Table of band gap, ionisation energy and electron affinity for films with (10-10) faces

This entry collects band gap, ionisation energy and electron affinity for 9 films with (10-10) faces. None of the values is measured: I calculated all of them in VASP with r2SCAN. The structures used here had been relaxed beforehand with PBEsol, not with the method of the calculations themselves.

```
crystal         crystal structure              film  band gap (eV)  ionisation energy (eV)  electron affinity (eV)
BN(10-10)                wurtzite            11.0 Å          4.367                    6.65                    2.28
MgS(10-10)                 P6_3mc             3.5 Å          4.150                    6.39                    2.24
MgO(10-10)               wurtzite            17.2 Å          3.524                    5.67                    2.14
InP(10-10)               wurtzite             3.6 Å          2.109                    5.45                    3.34
InN(10-10)               wurtzite            12.3 Å          0.368                    5.27                    4.90
LiSbTe2(10-10)              P-3m1            11.1 Å          0.951                    5.10                    4.14
SnC(10-10)                 P6_3mc  12.3 Å, H-capped          1.810                    4.61                    2.80
SiGe(10-10)              wurtzite  16.9 Å, H-capped          0.860                    4.44                    3.58
Li6SbAs(10-10)               R-3m             6.5 Å          0.804                    3.39                    2.59
```

Where one crystal has a larger band gap than another, its ionisation energy is usually higher too. Compare SnC(10-10) and InN(10-10). Although the band gap of SnC(10-10) (1.810 eV) is larger than that of InN(10-10) (0.368 eV), the ionisation energy of SnC(10-10) (4.61 eV) is lower than that of InN(10-10) (5.27 eV).